The table below lists the volume per atom and density of 9 crystals of space group P6_3mc, as calculated with PBEsol in Quantum ESPRESSO 7.5. The mean atomic mass in the table is not a result of the calculations but follows directly from the chemical formula.

```
crystal  volume per atom (Å³)  density (g/cm³)  mean atomic mass (u)
AlB3N4                  6.970              3.4                  14.4
Al3BN4                  9.234              3.3                  18.5
CrN                     7.876              7.0                  33.0
Zn2CdO3                13.133              6.1                  48.5
MoN                     9.808              9.3                  55.0
In4PN3                 17.517              6.3                  66.5
ZrHfMn4                13.647              9.9                  81.6
MgAuAs                 19.183              8.5                  98.7
WN                      9.982             16.5                  98.9
```

With 19.183 Å³, MgAuAs shows the largest volume per atom of the set, while AlB3N4, with 6.970 Å³, shows the smallest. In general, a larger volume per atom goes together with a higher mean atomic mass in this set, although the relation is not strict.

In4PN3 and WN illustrate that the relation is not strict: In4PN3 has the larger volume per atom of the two (17.517 Å³ against 9.982 Å³), yet the lower mean atomic mass (66.5 u against 98.9 u). Going down the group in the series CrN 7.876 Å³, MoN 9.808 Å³, WN 9.982 Å³, the volume per atom rises at each step.